For 12 crystals of three elements, the table gives the densities of states near the Fermi level as obtained from PBEsol calculations carried out with VASP. These calculations start from structures relaxed with r2SCAN, not with the method used for the properties themselves. The mean atomic mass is simply obtained from the formula, whereas the other values come from the calculations.

| crystal | mean atomic mass (u) | DOS within 0.2 eV of the Fermi level (states/eV per atom) |
|---|---|---|
| Zr2InC (P6_3/mmc) | 77.3 | 0.29 |
| GaIn2S3 (Immm) | 65.9 | 0.31 |
| Al2Cu5Pt (R-3m) | 70.8 | 0.26 |
| Au2SiP2 (Cmcm) | 96.8 | 0.32 |
| Cu2HN (R3m) | 35.5 | 0.16 |
| Hf2SiC (Pmmn) | 99.3 | 0.25 |
| Nb3Ru2N5 (R-3m) | 55.1 | 0.32 |
| AuSn8Sb (C222) | 126.8 | 0.49 |
| TaNb2N3 (Immm) | 68.1 | 0.46 |
| HgRuP2 (R3m) | 90.9 | 0.76 |
| NaAu4Sb2 (R-3m) | 150.6 | 0.26 |
| Cu3SbSe4 (I-42m) | 78.5 | 0.30 |

The density of states near the Fermi level ranges from 0.16 states/eV per atom for Cu2HN to 0.76 states/eV per atom for HgRuP2. Knowing the mean atomic mass of a crystal in this table tells us little about its density of states near the Fermi level. The mean density of states near the Fermi level is 0.24 states/eV per atom for the 3 crystals that contain copper and 0.38 states/eV per atom for all other crystals in the table.